**Calculated change in volume per atom and substitution energy of point defects in crystals that contain strontium**

We start with 15 point defects in crystals that contain strontium. Their change in volume per atom and substitution energy were calculated with SevenNet-l3i5 in SevenNet, and the table shows the results.

<table>
<tr><th>crystal</th><th>crystal structure</th><th>defect</th><th>change in volume (%)</th><th>substitution energy (eV)</th></tr>
<tr><td>SrTiO3</td><td>cubic perovskite</td><td>Zr-doped, cell of 35 atoms</td><td>2.94</td><td>−0.073</td></tr>
<tr><td>SrGa2Te4</td><td>Cccm</td><td>Ag-doped, cell of 28 atoms</td><td>−0.93</td><td>3.582</td></tr>
<tr><td>BaSrCa2N2Cl2</td><td>R3m</td><td>Te-doped, cell of 32 atoms</td><td>2.98</td><td>2.264</td></tr>
<tr><td>Sr2PdO3</td><td>Immm</td><td>N-doped, cell of 30 atoms</td><td>0.63</td><td>4.298</td></tr>
<tr><td>SrPdPtAs2</td><td>Cmme</td><td>Zn-doped, cell of 30 atoms</td><td>0.33</td><td>0.904</td></tr>
<tr><td>Sr2ZrHfO6</td><td>I4/m</td><td>Cl-doped, cell of 40 atoms</td><td>2.75</td><td>3.937</td></tr>
<tr><td>SrPd3O4</td><td>Pm-3n</td><td>N-doped, cell of 32 atoms</td><td>−0.22</td><td>2.833</td></tr>
<tr><td>SrMg2N2</td><td>P-3m1</td><td>C-doped, cell of 30 atoms</td><td>2.01</td><td>3.292</td></tr>
<tr><td>SrSi2</td><td>P4_332</td><td>Al-doped, cell of 24 atoms</td><td>1.06</td><td>0.078</td></tr>
<tr><td>SrCa2Cu3O6</td><td>Cmmm</td><td>F-doped, cell of 24 atoms</td><td>1.05</td><td>−1.495</td></tr>
<tr><td>SrAg2</td><td>Imma</td><td>Zr-doped, cell of 24 atoms</td><td>−3.58</td><td>2.131</td></tr>
<tr><td>BaSrTi2O6</td><td>Amm2</td><td>F-doped, cell of 30 atoms</td><td>−0.28</td><td>−0.817</td></tr>
<tr><td>SrGa2</td><td>P6/mmm</td><td>Ca-doped, cell of 24 atoms</td><td>−1.38</td><td>0.106</td></tr>
<tr><td>SrAgAs</td><td>P6_3/mmc</td><td>Mg-doped, cell of 24 atoms</td><td>0.96</td><td>−0.146</td></tr>
<tr><td>SrF2</td><td>fluorite</td><td>Na-doped, cell of 24 atoms</td><td>2.74</td><td>6.800</td></tr>
</table>

If you compare the substitution energy with the change in volume per atom crystal by crystal, no clear trend appears. Na-doped SrF2 stands out with the highest substitution energy in the table (6.800 eV), while the lowest substitution energy belongs to F-doped SrCa2Cu3O6 (−1.495 eV).

The defect energies in this report are for neutral defects, with atoms exchanged with the pure elements.